## Calculated formation energy, maximum zone-centre phonon frequency without LO shift and Young's modulus for crystals that contain gallium

Below are the formation energy, maximum zone-centre phonon frequency without LO shift and Young's modulus of 10 crystals that contain gallium, each calculated with PBEsol using the unnamed code.

```
crystal,formation energy (eV/atom),"max. phonon at Γ, no LO shift (cm⁻¹)",Young's modulus (GPa)
Ga4Ru3 (C2/m),-0.0399,267.9,105.0
GaTlCu2S4 (I-42m),-0.4348,352.8,75.8
MgGaInO4 (R3m),-2.0665,645.2,162.5
AlGa3In2P6 (P3m1),-0.3384,443.1,108.3
GaInS3 (C2/m),-0.5341,357.8,54.4
Ga2In4As3N3 (P3m1),0.0475,573.2,72.5
GaCuO2 (R-3m),-1.3770,705.3,166.7
Al5GaAs3P3 (P3m1),-0.4725,454.4,109.7
Ga3CuP2Se2 (P-4m2),-0.4249,363.9,101.7
GaIn5SbAs5 (P3m1),-0.1518,241.1,65.9
```

As a rule, the maximum zone-centre phonon frequency without LO shift is higher where the Young's modulus is higher, with some exceptions. I note an exception in Ga4Ru3 and Ga2In4As3N3. The Young's modulus is 105.0 GPa for Ga4Ru3 and 72.5 GPa for Ga2In4As3N3, and the maximum zone-centre phonon frequency without LO shift is 267.9 cm⁻¹ and 573.2 cm⁻¹, so the maximum zone-centre phonon frequency without LO shift of Ga4Ru3 is lower.